### Calculated values of density of states near the Fermi level and Fermi velocity for crystals of space group R-3m

Listed below are 8 crystals of space group R-3m. For each, the density of states near the Fermi level and Fermi velocity were obtained by calculation with optB88-vdW in CP2K 2026.2. Before these calculations, the structures were relaxed with PBEsol.

```
crystal  DOS within 0.2 eV of the Fermi level (states/eV per atom)  mean Fermi velocity (×10⁵ m/s)
AlRe3                                                          0.7                             4.8
AuPt                                                           0.6                             6.4
AlMo3                                                          0.8                             4.4
Ta3Al                                                          0.8                             4.4
AgInTe2                                                        0.5                             6.2
CdAu                                                           0.3                            12.2
AlW3                                                           0.7                             4.7
Nb3Al                                                          0.8                             4.6
```

The mean density of states near the Fermi level is 0.8 states/eV per atom over the 5 crystals that contain aluminium and 0.5 states/eV per atom over the remaining ones. Crystals with a higher density of states near the Fermi level tend to have a lower Fermi velocity. An exception is AuPt compared with AgInTe2. Although AuPt has the higher density of states near the Fermi level, 0.6 states/eV per atom against 0.5 states/eV per atom, its Fermi velocity of 6.4 ×10⁵ m/s is higher than the 6.2 ×10⁵ m/s of AgInTe2.